Using GPAW 26.7.0 with PBE, the Fermi velocities were calculated for 7 crystals that contain copper. The table shows the results. Structures were not relaxed with the method used here but earlier, with PBEsol. The mean atomic mass is not a result of the calculations. It follows directly from the formula.

<table>
<tr><th>crystal</th><th>structure</th><th>mean atomic mass (u)</th><th>mean Fermi velocity (×10⁵ m/s)</th></tr>
<tr><td>Al3Cu</td><td>I4/mmm</td><td>36</td><td>12.8</td></tr>
<tr><td>CuO</td><td>wurtzite</td><td>40</td><td>2.4</td></tr>
<tr><td>TiCoCu2</td><td>P4mm</td><td>58</td><td>3.4</td></tr>
<tr><td>FeCoCu</td><td>P3m1</td><td>59</td><td>2.7</td></tr>
<tr><td>Ni2CuSn</td><td>Heusler</td><td>75</td><td>6.3</td></tr>
<tr><td>ZrCu</td><td>Cmcm</td><td>77</td><td>2.4</td></tr>
<tr><td>GaCu2Au</td><td>Heusler</td><td>98</td><td>12.0</td></tr>
</table>

Sorting by Fermi velocity does not bring the mean atomic mass into any recognisable order for this set.